# Mean nearest-neighbour distance and band gap of crystals of space group Pm that contain oxygen

For each of 8 crystals of space group Pm that contain oxygen, the table shows the mean nearest-neighbour distance and band gap. These figures were computed with PBE+D3(BJ), using VASP 6.6.1.

```json
[
  {"crystal": "CrMoO6", "mean nearest-neighbour distance (Å)": 1.6709, "band gap (eV)": 1.952},
  {"crystal": "CrWO6", "mean nearest-neighbour distance (Å)": 1.6886, "band gap (eV)": 1.825},
  {"crystal": "TaNb2VO10", "mean nearest-neighbour distance (Å)": 1.8226, "band gap (eV)": 1.677},
  {"crystal": "Nb2SbAsO8", "mean nearest-neighbour distance (Å)": 1.8843, "band gap (eV)": 2.391},
  {"crystal": "AlGaCO", "mean nearest-neighbour distance (Å)": 1.9220, "band gap (eV)": 0.000},
  {"crystal": "MgZn2Sn3O6", "mean nearest-neighbour distance (Å)": 2.0329, "band gap (eV)": 1.460},
  {"crystal": "Mg2CdSn5O8", "mean nearest-neighbour distance (Å)": 2.1134, "band gap (eV)": 0.188},
  {"crystal": "AlGaAg2Se2O2", "mean nearest-neighbour distance (Å)": 2.3183, "band gap (eV)": 0.000}
]
```

Crystals with a larger mean nearest-neighbour distance tend to have a smaller band gap. Nb2SbAsO8 and CrWO6 go against this. Although Nb2SbAsO8 has the larger mean nearest-neighbour distance of the two (1.8843 Å and 1.6886 Å), its band gap of 2.391 eV is larger than the 1.825 eV of CrWO6.